This memo covers 19 crystals of four elements. Their minimum direct gaps come from optB88-vdW calculations run in CP2K 2026.2 and are given in the table that follows. The structures used here were first relaxed with PBEsol. The tabulated values were then calculated on those fixed structures. Unlike the other columns, the mean atomic mass needs no calculation, since the formula alone determines it.

```
crystal     structure  mean atomic mass (u)  minimum direct gap (eV)
Ba3ZrTi2O9       P4mm                  49.5                    2.057
Sc2GaIn2N5        R3m                  45.9                    1.482
Ga2InBN4           Pm                  40.1                    1.330
Ba2ZrTiO6       Fm-3m                  51.0                    2.335
Na2TaNbO6      P4/mmm                  41.6                    2.043
TiZnCu2S4       I-42m                  46.1                    0.810
Si3GeSnC3          C2                  39.0                    0.675
LaScInN3         I4mm                  56.8                    0.335
Mg3Zn5SeS7       P3m1                  44.0                    1.723
Sr2ZnAsP       Cmc2_1                  69.3                    0.556
LuScInN3         I4mm                  62.8                    0.486
Sc2AlIn2N5       Imm2                  41.7                    1.539
Ba2ZnWO6        Fm-3m                  62.0                    3.227
LaMg2TaO6         R-3                  46.4                    4.406
InGaZnO4          R3m                  44.8                    1.231
NaHfCuSe3        Pnma                  83.7                    0.435
Ba2ZrTiO6      P4/mmm                  51.0                    2.035
GaInCu2O4       P-3m1                  47.0                    1.197
Sr2ZnWO6       P2_1/c                  52.0                    3.297
```

Comparing the minimum direct gap column with the mean atomic mass column, we find no clear pattern between the two. The mean minimum direct gap is 2.425 eV among the 9 crystals that contain oxygen and 0.937 eV among those that do not. The minimum direct gap spans a range from 0.335 eV for LaScInN3 up to 4.406 eV for LaMg2TaO6.